The transverse speed of sound, shear modulus and formation energy of crystals that contain selenium

The table lists the calculated transverse speed of sound, shear modulus and formation energy of 7 crystals that contain selenium, obtained at the WC level with SIESTA.

```json
[
  {"crystal": "FeRuSe4", "structure": "P2/m", "transverse speed of sound (km/s)": 3.462, "shear modulus (GPa)": 90, "formation energy (eV/atom)": -0.3769},
  {"crystal": "MgSn3Se4", "structure": "Pm-3m", "transverse speed of sound (km/s)": 2.320, "shear modulus (GPa)": 30, "formation energy (eV/atom)": -0.6618},
  {"crystal": "Pb2SeS", "structure": "R-3m", "transverse speed of sound (km/s)": 2.022, "shear modulus (GPa)": 32, "formation energy (eV/atom)": -0.6249},
  {"crystal": "BaCu2Se2", "structure": "I4/mmm", "transverse speed of sound (km/s)": 1.840, "shear modulus (GPa)": 22, "formation energy (eV/atom)": -0.9211},
  {"crystal": "Cd3HgSe4", "structure": "P-43m", "transverse speed of sound (km/s)": 1.427, "shear modulus (GPa)": 13, "formation energy (eV/atom)": -0.4753},
  {"crystal": "BaAu2Se2", "structure": "I4/mmm", "transverse speed of sound (km/s)": 1.394, "shear modulus (GPa)": 18, "formation energy (eV/atom)": -0.7388},
  {"crystal": "CdHgSeS", "structure": "P3m1", "transverse speed of sound (km/s)": 1.384, "shear modulus (GPa)": 12, "formation energy (eV/atom)": -0.4237}
]
```

At one end of the range was FeRuSe4, with a formation energy of -0.3769 eV/atom. At the other was BaCu2Se2, with -0.9211 eV/atom. No clear link between the transverse speed of sound and the formation energy emerged from these values. The transverse speed of sound hardly separated BaAu2Se2 from CdHgSeS (1.394 km/s against 1.384 km/s). The formation energy did, at -0.7388 eV/atom against -0.4237 eV/atom.